# The densities of states near the Fermi level of crystals of two elements

My calculations with TPSS in Quantum ESPRESSO 7.5 gave the densities of states near the Fermi level of the 10 crystals of two elements shown in the table. The atomic positions and cell shapes come from a relaxation that I had done before with PBEsol. I did not calculate the mean atomic mass, since it can be worked out from the chemical formula alone.

| crystal | structure | DOS within 0.2 eV of the Fermi level (states/eV per atom) | mean atomic mass (u) |
|---|---|---|---|
| PtS | NiAs type | 0.54 | 113.57 |
| Fe2O3 | R-3c | 0.47 | 31.94 |
| HfN | NiAs type | 0.25 | 96.25 |
| Li3Ag | P6_3/mmc | 0.36 | 32.17 |
| LaH2 | fluorite | 0.30 | 46.98 |
| CdAu | WC type | 0.32 | 154.69 |
| CrN | rock salt | 0.83 | 33.00 |
| Si4C | C2/m | 0.08 | 24.87 |
| RuS2 | rutile | 0.36 | 55.06 |
| CoSi | NiAs type | 0.49 | 43.51 |

At the top of the range for density of states near the Fermi level is CrN with 0.83 states/eV per atom, and at the bottom is Si4C with 0.08 states/eV per atom. As far as this table shows, the mean atomic mass does not follow the density of states near the Fermi level in any obvious way.